The lattice parameter a, formation energy and onset of strong absorption of 7 crystals of space group I-4 were calculated with PBEsol in GPAW 26.7.0, and the results are collected in the following table.

```
crystal      a (Å)  formation energy (eV/atom)  onset of absorption above 10 per μm (eV)
TiGeO4       5.527                     -2.2950                                       4.5
SiGeO4       4.974                     -2.1873                                       5.6
GeSnO4       5.406                     -1.4931                                       3.5
GeCO4        4.471                     -1.3584                                       5.4
Sc2CuAgS4    5.481                     -1.1475                                       2.0
ZnCuAgSiSe4  5.573                     -0.3408                                       1.6
Mg2SiSnAs4   5.999                     -0.2757                                       1.8
```

A higher onset of strong absorption is, for most entries, accompanied by a smaller lattice parameter a. The trend does not hold for TiGeO4 and GeSnO4. Although the onset of strong absorption of TiGeO4, 4.5 eV, is higher than that of GeSnO4, 3.5 eV, the lattice parameter a of TiGeO4 (5.527 Å) is larger than that of GeSnO4 (5.406 Å). The onset of strong absorption ranges from 1.6 eV for ZnCuAgSiSe4 to 5.6 eV for SiGeO4. The 4 crystals that contain germanium have a mean onset of strong absorption of 4.8 eV, compared with 1.8 eV for the others.